# Electron affinity and band gap for a set of films that contain nitrogen

The electron affinity and band gap of 11 films that contain nitrogen are listed below. They were computed with SIESTA, using optB88-vdW. The structures used here come from an earlier relaxation with PBE.

```
crystal        crystal structure   film  electron affinity (eV)  band gap (eV)
GaN(10-10)              wurtzite  8.4 Å                    4.33          1.479
ScN(001)               rock salt  4.5 Å                    2.78          0.550
MgHfN2(110)                I-42d  3.4 Å                    2.48          1.391
Y2ScInN4(010)                 Cm  8.4 Å                    2.51          0.836
ZnSiN2(11-20)                R3m  6.1 Å                    4.36          1.486
InN(10-10)              wurtzite  6.2 Å                    4.60          0.753
Sc3InN4(010)                C2/m  8.1 Å                    3.34          0.397
MgSiN2(010)               Pna2_1  9.7 Å                    2.61          2.978
Si2CN4(100)                 Aea2  5.5 Å                    3.03          3.533
Ca3BN3(110)               P4/mmm  7.6 Å                    1.79          0.993
ScAlGaN3(010)               Imm2  4.4 Å                    2.65          1.920
```

The band gap does not follow the electron affinity in any clear way in this table. Of all crystals in the table, Si2CN4(100) has the largest band gap, at 3.533 eV. The smallest band gap belongs to Sc3InN4(010), at 0.397 eV.